Calculated volume per atom and band gap for crystals of space group Pm-3n

Using the unnamed code with PBE, we computed the volume per atom and band gap of 8 crystals of space group Pm-3n. The table gives the values.

| crystal | volume per atom (Å³) | band gap (eV) |
|---|---|---|
| GaN | 14.41 | 1.50 |
| MgS | 28.40 | 3.05 |
| Cu | 12.28 | 0.00 |
| Pt | 16.22 | 0.00 |
| AlN | 12.92 | 2.64 |
| Ni3O | 10.75 | 0.00 |
| C | 7.28 | 0.00 |
| BN | 7.29 | 4.55 |

- Replacing one element by heavier members of its group gave the series BN 4.55 eV, AlN 2.64 eV, GaN 1.50 eV. The band gap decreased at each step.
- No clear trend linked the band gap to the volume per atom in this set of crystals.
- The 3 crystals that contain nitrogen had a mean band gap of 2.90 eV, the others one of 0.61 eV.

As a rule, PBE volumes are slightly larger than measured ones, and the densities correspondingly slightly too low.